Gap between filled and empty levels and change in volume per atom of indium-doped crystals

Using VASP 6.6.1 with PBE, the gap between filled and empty levels and change in volume per atom were calculated for 12 indium-doped crystals. The table shows the results.

| crystal | crystal structure | defect | gap between filled and empty levels (eV) | change in volume (%) |
|---|---|---|---|---|
| Sr2TlAsI2 | P-6m2 | In-doped, +0.75% biaxial strain in the (0001) plane, cell of 24 atoms | 0.344 | −0.06 |
| Cd2SnO4 | Imma | In-doped, cell of 28 atoms | 0.000 | 0.34 |
| Mg2TiGeO6 | R3 | In-doped, cell of 40 atoms | 0.000 | 2.69 |
| AlGa3O6 | R3 | In-doped, cell of 40 atoms | 2.606 | 3.08 |
| CoCl2 | I-42d | In-doped, cell of 30 atoms | 0.259 | 4.96 |
| Si3GeO8 | Cmmm | In-doped, cell of 24 atoms | 0.000 | 8.20 |
| AlCuSi2N4 | I-4 | In-doped, cell of 32 atoms | 1.581 | 2.85 |
| AlGa3AsP3 | Amm2 | In-doped, cell of 32 atoms | 1.023 | 1.55 |
| GaAlP2 | P-4m2 | In-doped, cell of 32 atoms | 1.595 | 1.50 |
| AlGaO3 | R3c | In-doped, cell of 40 atoms | 3.379 | 1.77 |
| MgGeN2 | R-3m | In-doped, cell of 28 atoms | 0.000 | 4.13 |
| Mg3Te2Se | P6_3mc | In-doped, cell of 36 atoms | 0.000 | 1.37 |

In this table, no clear link between the change in volume per atom and the gap between filled and empty levels can be seen. Grouping the crystals helps here: the 5 that contain aluminium have a mean gap between filled and empty levels of 2.037 eV, the rest a mean of 0.086 eV.